Ran 14 crystals of space group P4/mmm in VASP 6.6.1 with r2SCAN. The table lists the resulting elastic constant C44 and elastic constant C33.

```
crystal    C44 (GPa)  C33 (GPa)
K2NiCl4            9       28.4
GeSnSe2           24      149.7
Ba6SiGeO2         26       84.5
CdHgS2            30      111.1
CuGePF            33      315.4
La2PN             49      192.8
Mg4SiGe           49      126.8
Y2PN              75      242.6
MgCdO2            80      249.2
Ba2ZrTiO6        107      316.8
Al4Ni3Ag         110      205.8
TiGa             117      205.6
ZrTiCN           172      495.7
NiIr             202      364.0
```

Elastic constant C44 runs from 9 GPa for K2NiCl4 up to 202 GPa for NiIr. Crystals with a higher elastic constant C33 mostly have a higher elastic constant C44 too. Not without exceptions. Compare CuGePF and TiGa. CuGePF has the higher elastic constant C33, 315.4 GPa against 205.6 GPa. But its elastic constant C44 is lower, 33 GPa against 117 GPa. Mean elastic constant C44 for the 3 crystals that contain titanium: 132 GPa. For the rest: 62 GPa.